Here are 12 crystals of space group F-43m that contain oxygen. Their lattice parameter a, longitudinal speed of sound and transverse speed of sound were calculated with r2SCAN in VASP. Not all of these crystals are known to be makeable, and some exist only as calculations. These results don't settle that.

```
crystal     a (Å)  longitudinal speed of sound (km/s)  transverse speed of sound (km/s)
GeSnO4       8.40                                 6.8                              2.71
BeWO4        7.83                                 6.0                              2.90
MgAl4PbO8    8.43                                 6.9                              3.00
TiGeO4       8.20                                 8.0                              3.19
BeMoO4       7.80                                 7.2                              3.48
TiSiO4       7.90                                 9.2                              3.87
Mg4HfSiO8    8.35                                 7.4                              3.98
SiGeO4       7.69                                 9.1                              4.20
BaSrNbAlO6   7.89                                 7.4                              4.34
MgAl4CdO8    8.24                                 8.5                              4.45
Mg4SiSnO8    8.34                                 8.2                              4.56
SiCO4        6.82                                11.6                              5.95
```

The transverse speed of sound and the longitudinal speed of sound tend to move together: higher transverse speed of sound, higher longitudinal speed of sound. BaSrNbAlO6 and TiSiO4 go against this: BaSrNbAlO6 has the higher transverse speed of sound (4.34 km/s vs 3.87 km/s), yet its longitudinal speed of sound is lower (7.4 km/s vs 9.2 km/s).